Below are elastic constant C33, mean nearest-neighbour distance and elastic constant C11 of 8 crystals that contain osmium. We calculated them with SevenNet 0.13.0 at the SevenNet-l3i5 level.

| crystal | structure | C33 (GPa) | mean nearest-neighbour distance (Å) | C11 (GPa) |
|---|---|---|---|---|
| Na2OsSe4 | P-62m | 33 | 2.645 | 43.5 |
| MgOsP2 | R3m | 91 | 2.299 | 153.3 |
| K2LiOs2O6 | R-3 | 117 | 2.158 | 112.5 |
| LiOsO3 | R-3c | 190 | 1.934 | 291.8 |
| NbCo3Cu3Os | P-4m2 | 215 | 2.555 | 232.1 |
| Os4Si3Ge | R3 | 267 | 2.417 | 271.1 |
| IrOsGe | P4/nmm | 382 | 2.538 | 290.1 |
| Ni3Os | I4/mmm | 433 | 2.530 | 398.6 |

Crystals with a higher elastic constant C11 mostly have a higher elastic constant C33 as well. Compare LiOsO3 (elastic constant C11 291.8 GPa, elastic constant C33 190 GPa) with Os4Si3Ge (elastic constant C11 271.1 GPa, elastic constant C33 267 GPa). Here the crystal with the higher elastic constant C11 has the lower elastic constant C33. Ni3Os has the highest elastic constant C11 here (398.6 GPa). Na2OsSe4 has the lowest (43.5 GPa).